**Mean nearest-neighbour distance and energy above the bulk of single layers**

The table holds 9 single layers. It lists their mean nearest-neighbour distance and energy above the bulk. MACE was used to compute these with MACE-MPA-0+D3(BJ).

\begin{tabular}{lrr}
\hline
crystal & mean nearest-neighbour distance (Å) & energy above the bulk (J/m²) \\
\hline
ZrSeS & 2.613 & 0.44 \\
TiZnCl2O2 & 2.101 & 0.18 \\
W4MoS10 & 2.408 & 0.54 \\
AlBiS3 & 2.423 & 0.29 \\
Sb4Se5S & 2.673 & 0.50 \\
Mo4Se7S & 2.494 & 0.50 \\
ZnSnTe2 & 2.699 & 0.37 \\
Mo3Se2S4 & 2.437 & 0.54 \\
Sn3Se2S4 & 2.605 & 0.37 \\
\hline
\end{tabular}

Knowing the energy above the bulk does not help to predict the mean nearest-neighbour distance for these crystals. Of all crystals here, ZnSnTe2 has the largest mean nearest-neighbour distance. Its value is 2.699 Å. The smallest mean nearest-neighbour distance is that of TiZnCl2O2, at 2.101 Å.